Calculated minimum direct gaps of crystals that contain oxygen

For 16 crystals that contain oxygen, the minimum direct gaps given here were calculated with HSEsol, using VASP 6.6.1. Before these calculations, the structures were relaxed with PBEsol. The mean atomic mass is taken from the formula of each crystal, not from the calculations.

```json
[
  {"crystal": "KBi4IO6 (P6/mmm)", "minimum direct gap (eV)": 3.073, "mean atomic mass (u)": 91.5},
  {"crystal": "BaZrHfPbO6 (Pmm2)", "minimum direct gap (eV)": 5.047, "mean atomic mass (u)": 71.0},
  {"crystal": "TiSnPb2O6 (P4mm)", "minimum direct gap (eV)": 3.239, "mean atomic mass (u)": 67.7},
  {"crystal": "KLaHf2O6 (P4/mmm)", "minimum direct gap (eV)": 5.130, "mean atomic mass (u)": 63.1},
  {"crystal": "Ta3CuO8 (Pmmn)", "minimum direct gap (eV)": 1.782, "mean atomic mass (u)": 61.2},
  {"crystal": "WO3 (ReO3 type)", "minimum direct gap (eV)": 2.462, "mean atomic mass (u)": 58.0},
  {"crystal": "HfSiGePbO8 (P2)", "minimum direct gap (eV)": 3.134, "mean atomic mass (u)": 51.2},
  {"crystal": "GaInO3 (R-3)", "minimum direct gap (eV)": 3.473, "mean atomic mass (u)": 46.5},
  {"crystal": "KLaZr2O6 (Amm2)", "minimum direct gap (eV)": 5.073, "mean atomic mass (u)": 45.6},
  {"crystal": "HfSiO4 (P4/nbm)", "minimum direct gap (eV)": 5.798, "mean atomic mass (u)": 45.1},
  {"crystal": "KLaTiO4 (I4mm)", "minimum direct gap (eV)": 3.569, "mean atomic mass (u)": 41.4},
  {"crystal": "ZrO2 (P3_121)", "minimum direct gap (eV)": 6.175, "mean atomic mass (u)": 41.1},
  {"crystal": "Y2ScAlO6 (P-6m2)", "minimum direct gap (eV)": 4.828, "mean atomic mass (u)": 34.6},
  {"crystal": "Y2AsPO8 (I-42d)", "minimum direct gap (eV)": 6.091, "mean atomic mass (u)": 34.3},
  {"crystal": "KScO2 (R-3m)", "minimum direct gap (eV)": 5.828, "mean atomic mass (u)": 29.0},
  {"crystal": "Li4Ti2SiGeO10 (P-4m2)", "minimum direct gap (eV)": 5.646, "mean atomic mass (u)": 21.3}
]
```

The minimum direct gap and the mean atomic mass tend to move in opposite directions: a larger minimum direct gap usually comes with a lower mean atomic mass. BaZrHfPbO6 goes against this trend. Its minimum direct gap is larger than that of HfSiGePbO8, 5.047 eV against 3.134 eV. Yet its mean atomic mass is higher, 71.0 u against 51.2 u. With minimum direct gaps of 3.073 eV and 3.134 eV, KBi4IO6 and HfSiGePbO8 are almost alike in this respect, yet their mean atomic masses of 91.5 u and 51.2 u are clearly apart. Of all entries, Ta3CuO8 has the smallest minimum direct gap at 1.782 eV, and ZrO2 the largest at 6.175 eV. For the 3 crystals in the table that contain zirconium, the mean minimum direct gap comes to 5.432 eV. The remaining crystals have a mean of 4.158 eV.